### Calculated volume per atom, lattice parameter c, electron–phonon coupling constant and elastic constant C12 of crystals of the NiAs type

For 6 crystals of the NiAs type, the volume per atom, lattice parameter c, electron–phonon coupling constant and elastic constant C12 were calculated with r2SCAN using the unnamed plane-wave code, and the values are given below.

```
crystal  volume per atom (Å³)  c (Å)  electron–phonon coupling λ  C12 (GPa)
NiSb                   17.122   5.12                         0.3     101.66
NbC                    11.219   5.35                         1.0     179.84
ScS                    18.022   6.36                         0.3      47.86
AlRu                   13.822   7.76                         0.3     113.04
AlRh                   13.864   7.85                         0.3     102.85
TiAl                   16.593   9.22                         0.8      92.66
```

A tendency is seen for the elastic constant C12 to fall as the volume per atom rises: a larger volume per atom mostly goes with a lower elastic constant C12. One exception is given by NiSb, whose volume per atom (17.122 Å³) is larger than that of TiAl (16.593 Å³) while its elastic constant C12 (101.66 GPa) is higher than that of TiAl (92.66 GPa). For ScS a volume per atom of 18.022 Å³ was obtained, the largest in the set, and for NbC one of 11.219 Å³, the smallest.